### Computed maximum atomic spin moment and change in volume per atom across point defects in crystals that contain gallium

The table below lists the maximum atomic spin moment and change in volume per atom of 10 point defects in crystals that contain gallium, all calculated with PBEsol in Quantum ESPRESSO 7.5.

```
crystal     crystal structure                      defect  max. spin moment of an atom (μB)  change in volume (%)
ScAl2GaN4                P3m1  Si-doped, cell of 32 atoms                              0.07                -0.387
GaInN2                   P3m1  Si-doped, cell of 36 atoms                              0.16                 4.075
AlGa2In2P5                R3m  Ru-doped, cell of 30 atoms                              0.32                -0.690
Ga3PO7                    R3m   N-doped, cell of 33 atoms                              0.32                 0.680
Al5GaN6                    R3                     16.7% C                              0.36                 2.960
AlGaO3                   P2_1                     16.7% N                              0.57                 3.599
InGaZnO4                  R3m                       25% N                              0.63                 1.483
Ga3InP4                 P-43m  Co-doped, cell of 32 atoms                              1.23                -1.711
GaN                  wurtzite  Mn-doped, cell of 36 atoms                              3.05                 0.195
AlGa5N6                    R3                      20% Fe                              3.44                 0.279
```

AlGa5N6 with 20% Fe has the largest maximum atomic spin moment in the table, 3.44 μB, and Si-doped ScAl2GaN4 the smallest maximum atomic spin moment, 0.07 μB. Judging from these values, change in volume per atom and maximum atomic spin moment are not related in any evident manner.